Listed: 20 crystals that contain phosphorus, with their minimum direct gaps from WC calculations in FLEUR MaX-R8.1. Structures: relaxed with PBEsol before these calculations. No calculation is needed for the mean atomic mass, which follows from the formula.

| crystal | structure | minimum direct gap (eV) | mean atomic mass (u) |
|---|---|---|---|
| In2BP3 | I-4m2 | 0.27 | 55.6 |
| AlGa2Sb2P | I-4m2 | 0.49 | 73.5 |
| KCdP | P4/nmm | 0.60 | 60.8 |
| Ga3InAsP3 | P3m1 | 0.62 | 61.5 |
| BaCd2P2 | P-3m1 | 0.79 | 84.8 |
| Al3P2N | I-4m2 | 0.83 | 26.2 |
| GaInP2 | P-4m2 | 0.88 | 61.6 |
| Ga2InP3 | P3m1 | 0.90 | 57.9 |
| Ga2AsP | P-4m2 | 1.00 | 61.3 |
| Ga3AsP2 | P3m1 | 1.14 | 57.7 |
| Al2GaInP4 | R3m | 1.20 | 45.3 |
| Al2BP3 | P3m1 | 1.21 | 26.3 |
| GaP | wurtzite | 1.28 | 50.3 |
| Al3As2P | Imm2 | 1.47 | 43.6 |
| Al2B2PN3 | Pm | 1.56 | 18.6 |
| AlInP2 | P-4m2 | 1.64 | 50.9 |
| Ca2PCl | P3m1 | 2.05 | 36.6 |
| AlP | wurtzite | 2.33 | 29.0 |
| BP | zinc blende | 3.41 | 20.9 |
| CdP2O6 | P-31m | 4.57 | 30.0 |

CdP2O6 has the largest minimum direct gap in the table, 4.57 eV, and In2BP3 the smallest, 0.27 eV. In most cases, the crystal with the larger minimum direct gap has the lower mean atomic mass. Counterexample: AlInP2 and Al3P2N. Minimum direct gap: 1.64 eV and 0.83 eV. Mean atomic mass: 50.9 u and 26.2 u. So AlInP2 has the larger minimum direct gap and yet the higher mean atomic mass.

These calculations do not show whether all of these crystals can be made. Some of them exist only on paper.